Here are 7 point defects in crystals that contain selenium, each with its maximum atomic spin moment and gap between filled and empty levels as calculated with r2SCAN in GPAW 26.7.0.

```json
[
  {"crystal": "Cs2Se", "crystal structure": "Pnma", "defect": "Cs vacancy (3-fold site), cell of 23 atoms", "max. spin moment of an atom (μB)": 0.057, "gap between filled and empty levels (eV)": 0.000},
  {"crystal": "ZnBeSe2", "crystal structure": "R3m", "defect": "H interstitial, cell of 29 atoms", "max. spin moment of an atom (μB)": 0.179, "gap between filled and empty levels (eV)": 1.063},
  {"crystal": "GaSe", "crystal structure": "–", "defect": "Se-on-Ga antisite, sheet, cell of 36 atoms", "max. spin moment of an atom (μB)": 0.197, "gap between filled and empty levels (eV)": 0.000},
  {"crystal": "Mg2SeS", "crystal structure": "R3m", "defect": "Sb-doped, cell of 28 atoms", "max. spin moment of an atom (μB)": 0.272, "gap between filled and empty levels (eV)": 0.901},
  {"crystal": "RbLiSe", "crystal structure": "P4/nmm", "defect": "Pt-doped, cell of 24 atoms", "max. spin moment of an atom (μB)": 0.547, "gap between filled and empty levels (eV)": 0.282},
  {"crystal": "WTeSe", "crystal structure": "–", "defect": "W-on-Te antisite, sheet, cell of 36 atoms", "max. spin moment of an atom (μB)": 1.010, "gap between filled and empty levels (eV)": 0.000},
  {"crystal": "Cr2CdSe4", "crystal structure": "spinel", "defect": "25% Ti", "max. spin moment of an atom (μB)": 2.959, "gap between filled and empty levels (eV)": 0.174}
]
```

There is no obvious link between the gap between filled and empty levels and the maximum atomic spin moment here.